None of the values below were measured. The mean nearest-neighbour distance and density of these 9 crystals of three elements were calculated with PET-MAD-S 1.6 in UPET. Unlike the other columns, the mean atomic mass needs no calculation, since the formula alone fixes it.

```
crystal  structure  mean atomic mass (u)  mean nearest-neighbour distance (Å)  density (g/cm³)
RbLaS2        R-3m                    72                                3.033              3.9
SrLaGa8       C2/m                    78                                2.690              6.4
Zr2HfS6      P-3m1                    61                                2.560              5.3
Ba2GeO4     I4/mmm                    59                                2.153              6.6
YInF6       P4/mmm                    40                                2.097              3.4
MoGeC2        P3m1                    48                                1.988              6.4
GeSn3O8       Cmmm                    46                                1.967              6.8
YAl5N6        P3m1                    26                                1.917              3.7
GeSnO4      I4_1md                    43                                1.905              6.6
```

By and large, the larger the mean nearest-neighbour distance, the higher the mean atomic mass. The tendency has exceptions, among them YInF6 and GeSn3O8. Although the mean nearest-neighbour distance of YInF6 is larger, at 2.097 Å against 1.967 Å, its mean atomic mass is lower: 40 u against 46 u.